**Numerical experiment: formation energy and elastic constant C33 of crystals that contain arsenic**

The following table gives the formation energy and elastic constant C33 of 16 crystals that contain arsenic. The values are results of PBE calculations carried out in Quantum ESPRESSO 7.5.

| crystal | formation energy (eV/atom) | C33 (GPa) |
|---|---|---|
| V2MnCoAs2 (R3m) | -0.4029 | 296 |
| NbAs (I4_1md) | -0.6799 | 214 |
| Al2AsP (R3m) | -0.5536 | 149 |
| Al5As3P2 (R3m) | -0.5387 | 146 |
| AlGa2As2P (P3m1) | -0.4156 | 141 |
| GaAs (wurtzite) | -0.3377 | 138 |
| Al4SbAsP2 (R3m) | -0.4263 | 137 |
| Al2SbAs (R3m) | -0.2950 | 115 |
| Al2AsP (P-4m2) | -0.5552 | 114 |
| Al2GaAs2P (I-4m2) | -0.4816 | 108 |
| SrZn2As2 (P-3m1) | -0.6629 | 99 |
| InAs (wurtzite) | -0.2347 | 98 |
| LiBeAs (P4/nmm) | -0.4892 | 95 |
| Al2SbAs (P-4m2) | -0.2974 | 88 |
| Li3As (P6/mmm) | -0.6109 | 72 |
| NaLaAsI (P4/mmm) | -1.2664 | 62 |

As far as this table goes, the formation energy does not follow the elastic constant C33 in any clear way. Of the crystals in the table, V2MnCoAs2 has the highest elastic constant C33, at 296 GPa, and NaLaAsI the lowest, at 62 GPa. SrZn2As2 and InAs are close in elastic constant C33, at 99 GPa and 98 GPa, yet distinctly apart in formation energy, at -0.6629 eV/atom and -0.2347 eV/atom.